The following table gives longitudinal speed of sound, shear modulus and transverse speed of sound for each of 6 crystals of space group Amm2 that contain tin, as calculated at the PBEsol level in VASP 6.6.1.

```json
[
  {"crystal": "BaSn2PbO6", "longitudinal speed of sound (km/s)": 5.425, "shear modulus (GPa)": 76, "transverse speed of sound (km/s)": 3.062},
  {"crystal": "Si5GeSn2", "longitudinal speed of sound (km/s)": 5.770, "shear modulus (GPa)": 44, "transverse speed of sound (km/s)": 3.340},
  {"crystal": "Si5Ge2Sn", "longitudinal speed of sound (km/s)": 6.127, "shear modulus (GPa)": 48, "transverse speed of sound (km/s)": 3.582},
  {"crystal": "SnPbSb2Cl2O4", "longitudinal speed of sound (km/s)": 3.803, "shear modulus (GPa)": 27, "transverse speed of sound (km/s)": 2.047},
  {"crystal": "Si7Sn", "longitudinal speed of sound (km/s)": 7.119, "shear modulus (GPa)": 53, "transverse speed of sound (km/s)": 4.170},
  {"crystal": "BaTi2SnO6", "longitudinal speed of sound (km/s)": 4.990, "shear modulus (GPa)": 49, "transverse speed of sound (km/s)": 2.924}
]
```

The order of the crystals by transverse speed of sound matches their order by longitudinal speed of sound exactly. At the upper end of the transverse speed of sound column stands Si7Sn with 4.170 km/s. At the lower end stands SnPbSb2Cl2O4 with 2.047 km/s. Crystals that contain oxygen, of which there are 3, show a mean transverse speed of sound of 2.678 km/s, while the other crystals average 3.697 km/s.